This table holds calculated volume per atom, formation energy and density of states near the Fermi level for 8 crystals of three elements. The calculations were done in the unnamed code at the r2SCAN+D3(BJ)-ATM level.

```json
[
  {"crystal": "NbSi2Bi", "structure": "P6_3mc", "volume per atom (Å³)": 26.46, "formation energy (eV/atom)": 0.6850, "DOS within 0.2 eV of the Fermi level (states/eV per atom)": 0.42},
  {"crystal": "AlCu2Ag", "structure": "P-6m2", "volume per atom (Å³)": 15.83, "formation energy (eV/atom)": 0.2515, "DOS within 0.2 eV of the Fermi level (states/eV per atom)": 0.35},
  {"crystal": "AlAgTe2", "structure": "Amm2", "volume per atom (Å³)": 27.38, "formation energy (eV/atom)": -0.1639, "DOS within 0.2 eV of the Fermi level (states/eV per atom)": 0.21},
  {"crystal": "ThLuAl6", "structure": "P-6m2", "volume per atom (Å³)": 19.76, "formation energy (eV/atom)": -0.4083, "DOS within 0.2 eV of the Fermi level (states/eV per atom)": 0.21},
  {"crystal": "NaAlTe2", "structure": "Amm2", "volume per atom (Å³)": 28.17, "formation energy (eV/atom)": -0.5577, "DOS within 0.2 eV of the Fermi level (states/eV per atom)": 0.39},
  {"crystal": "ReMoS4", "structure": "Pm", "volume per atom (Å³)": 17.97, "formation energy (eV/atom)": -0.7524, "DOS within 0.2 eV of the Fermi level (states/eV per atom)": 0.50},
  {"crystal": "Ti2CN", "structure": "R-3m", "volume per atom (Å³)": 9.72, "formation energy (eV/atom)": -1.5720, "DOS within 0.2 eV of the Fermi level (states/eV per atom)": 0.32},
  {"crystal": "Sc5As4Se", "structure": "I4/m", "volume per atom (Å³)": 20.20, "formation energy (eV/atom)": -1.7328, "DOS within 0.2 eV of the Fermi level (states/eV per atom)": 0.21}
]
```

We see no clear connection between the density of states near the Fermi level and the formation energy of these crystals.